Formation energy, minimum direct gap and effective electron mass of crystals that contain zirconium

Below are 12 crystals that contain zirconium. For each, the formation energy, minimum direct gap and effective electron mass are given. The values come from PBEsol calculations in VASP 6.6.1.

<table>
<tr><th>crystal</th><th>formation energy (eV/atom)</th><th>minimum direct gap (eV)</th><th>electron mass (mₑ)</th></tr>
<tr><td>CaZrTa2O8 (C2)</td><td>-3.165</td><td>3.67</td><td>1.14</td></tr>
<tr><td>ZrZnN2 (Ima2)</td><td>-0.579</td><td>1.06</td><td>0.89</td></tr>
<tr><td>Zr2HfO6 (I4/mmm)</td><td>-3.554</td><td>3.61</td><td>0.81</td></tr>
<tr><td>Zr3HfO8 (Amm2)</td><td>-3.568</td><td>4.18</td><td>0.79</td></tr>
<tr><td>CaSc2ZrO6 (P4/mmm)</td><td>-2.925</td><td>1.40</td><td>0.74</td></tr>
<tr><td>Sr3Zr2TiO9 (Cmmm)</td><td>-3.331</td><td>2.84</td><td>0.64</td></tr>
<tr><td>ZrHfGe2O8 (C222)</td><td>-2.584</td><td>3.07</td><td>0.55</td></tr>
<tr><td>ZrTeO4 (Cmmm)</td><td>-2.192</td><td>1.67</td><td>0.42</td></tr>
<tr><td>YZrNO2 (Pmma)</td><td>-2.554</td><td>1.07</td><td>0.42</td></tr>
<tr><td>ZrHf2Pb3O9 (P4mm)</td><td>-2.622</td><td>2.60</td><td>0.32</td></tr>
<tr><td>ZrSiGe2O6 (P4/mmm)</td><td>-1.948</td><td>1.22</td><td>0.22</td></tr>
<tr><td>ZrS2 (P4_2/nmc)</td><td>-1.399</td><td>0.80</td><td>0.15</td></tr>
</table>

The formation energy and the minimum direct gap tend to move in opposite directions. A higher formation energy usually comes with a smaller minimum direct gap. An exception: ZrHfGe2O8 has a higher formation energy than CaSc2ZrO6 (-2.584 eV/atom against -2.925 eV/atom). Its minimum direct gap is larger all the same (3.07 eV against 1.40 eV). Crystals that contain hafnium: 4 entries, mean minimum direct gap 3.36 eV. All others: mean minimum direct gap 1.72 eV. The minimum direct gap ranges from 0.80 eV for ZrS2 to 4.18 eV for Zr3HfO8.